# Calculated minimum direct gaps for crystals of space group C2/m

Here you will find calculated values of the minimum direct gaps for 19 crystals of space group C2/m. The calculations were done with GLLB-SC in GPAW. The geometries were not relaxed with the method used for the values here, but with PBEsol. The column with the mean atomic mass is derived from the formula of each crystal rather than calculated.

| crystal | minimum direct gap (eV) | mean atomic mass (u) |
|---|---|---|
| V2ZnO6 | 3.57 | 29.25 |
| GaIn3N4 | 1.51 | 58.78 |
| Zn3Sb2S2Cl8 | 4.63 | 52.49 |
| SiGe4 | 0.95 | 63.72 |
| Si3SnO8 | 5.98 | 27.58 |
| TaNO | 4.25 | 70.32 |
| KCuO2 | 2.20 | 33.66 |
| MgGeO3 | 5.30 | 28.99 |
| TaAlO4 | 6.98 | 45.32 |
| LiNbO3 | 6.20 | 29.57 |
| Sr2MgB2S6 | 3.40 | 37.59 |
| Si3GeO8 | 6.40 | 23.74 |
| Zn3Bi2S2Cl8 | 4.85 | 64.12 |
| Pb6SeS5 | 0.83 | 123.54 |
| SnPb3Te2Se2 | 0.64 | 144.18 |
| GaInN2 | 1.37 | 53.14 |
| Li3Al2GaO6 | 8.44 | 20.04 |
| KSc2CuO4 | 5.20 | 32.07 |
| ScInO3 | 5.52 | 41.55 |

Li3Al2GaO6 has the largest minimum direct gap in this set, 8.44 eV, while SnPb3Te2Se2 has the smallest, 0.64 eV. The mean atomic mass and the minimum direct gap tend to run in opposite directions here: a higher mean atomic mass usually comes with a smaller minimum direct gap. Not every pair follows the trend. TaAlO4, whose mean atomic mass is higher than that of V2ZnO6 (45.32 u versus 29.25 u), has a minimum direct gap of 6.98 eV, which is larger than the 3.57 eV found for V2ZnO6. If the table is split into the 11 crystals that contain oxygen and the rest, the mean minimum direct gap is 5.46 eV for the first group and 2.27 eV for the second. Zn3Sb2S2Cl8 and GaInN2 have nearly the same mean atomic mass (52.49 u and 53.14 u), but clearly different values of the minimum direct gap: 4.63 eV and 1.37 eV.